**Density and band gap of crystals of two elements**

Here we look at 8 crystals of two elements. Their density and band gap, given in the table, come from calculations with PBE+D4 carried out in VASP. Unlike the other columns, the mean atomic mass needs no calculation of this kind, since it follows from the formula.

| crystal | structure | density (g/cm³) | band gap (eV) | mean atomic mass (u) |
|---|---|---|---|---|
| ZnSe | P4/nmm | 5.525 | 1.562 | 72.18 |
| Cu2O | Pn-3m | 6.134 | 0.534 | 47.70 |
| BiSb | NiAs type | 8.685 | 0.000 | 165.37 |
| GaSe | P6_3/mmc | 5.107 | 0.848 | 74.35 |
| GaTe | P6_3/mmc | 5.550 | 0.000 | 98.66 |
| InSb | wurtzite | 5.618 | 0.000 | 118.29 |
| Sb2Te3 | R-3m | 6.619 | 0.000 | 125.26 |
| BaSe | rock salt | 5.018 | 1.973 | 108.15 |

Of all the crystals in the table, BiSb has the highest density, 8.685 g/cm³, and BaSe the lowest, 5.018 g/cm³. There is a general tendency for the density to be lower in crystals whose band gap is larger, even if not every pair follows it. Cu2O and GaTe go against this tendency. Cu2O has the larger band gap (0.534 eV against 0.000 eV), yet its density is higher: 6.134 g/cm³ against 5.550 g/cm³. For the 3 crystals that contain antimony, the density averages 6.974 g/cm³, whereas the remaining crystals have a mean of 5.467 g/cm³.